We calculate mean nearest-neighbour distance, density and formation energy for 9 crystals of space group I4/mmm with MACE-MPA-0, using MACE, and list them below.

| crystal | mean nearest-neighbour distance (Å) | density (g/cm³) | formation energy (eV/atom) |
|---|---|---|---|
| Sr3Zr2O7 | 2.222 | 4.990 | -3.28 |
| NdAu2Sn2 | 2.911 | 10.449 | -0.48 |
| Nb2PbAs2O9 | 2.022 | 6.010 | -1.90 |
| LuPd2Si2 | 2.515 | 8.838 | -0.91 |
| Y2CuS4 | 2.470 | 4.305 | -1.29 |
| Hf2Cd | 3.090 | 11.741 | -0.09 |
| CoPb2N2 | 2.022 | 9.971 | 0.59 |
| Zr2HfC3 | 2.340 | 8.446 | -0.92 |
| YRh2Ge2 | 2.608 | 8.191 | -0.90 |

- The formation energy is highest for CoPb2N2, at 0.59 eV/atom, and lowest for Sr3Zr2O7, at -3.28 eV/atom.
- Crystals with a higher density tend to have a higher formation energy as well.
- Exceptions exist, among them Sr3Zr2O7 and Y2CuS4. The density of Sr3Zr2O7 is higher (4.990 g/cm³ versus 4.305 g/cm³), while its formation energy is lower (-3.28 eV/atom versus -1.29 eV/atom).